**Calculated mean nearest-neighbour distance, density and formation energy of crystals of space group Imm2 that contain oxygen**

The mean nearest-neighbour distance, density and formation energy given here for 12 crystals of space group Imm2 that contain oxygen were calculated, with SevenNet-0 as the method and SevenNet as the code. No calculation was needed for the mean atomic mass, which is given by the formula.

```
crystal	mean nearest-neighbour distance (Å)	mean atomic mass (u)	density (g/cm³)	formation energy (eV/atom)
Si2GeSnO8	1.82	31	5.434	-2.0523
MgSiO3	1.82	20	3.799	-2.5958
CuSiO3	1.84	28	5.199	-1.6901
ZnSiO3	1.84	28	5.235	-2.0704
SiGe3O8	1.85	31	5.567	-1.8842
HfTi2SnO8	1.99	43	6.155	-2.8181
CaMgTi2O6	1.99	26	3.882	-3.0145
AlBi3O6	2.09	75	8.393	-1.5720
ScPb2BiO6	2.14	76	8.422	-1.6441
KLaHf2O6	2.17	63	7.557	-3.3177
HfTaSnO6	2.17	64	9.264	-2.4888
Ca6SiGeO2	2.52	37	2.912	-1.5468
```

As a rule, the mean atomic mass tends to be higher where the mean nearest-neighbour distance is larger. Compare Ca6SiGeO2 and AlBi3O6: Ca6SiGeO2 has a larger mean nearest-neighbour distance, 2.52 Å against 2.09 Å, and still its mean atomic mass of 37 u is lower than the 75 u of AlBi3O6. Comparing CaMgTi2O6 with Si2GeSnO8 gives another case of this kind. The mean nearest-neighbour distance is larger for CaMgTi2O6, 1.99 Å against 1.82 Å for Si2GeSnO8, but the mean atomic mass of CaMgTi2O6, at 26 u, is lower than the 31 u found for Si2GeSnO8.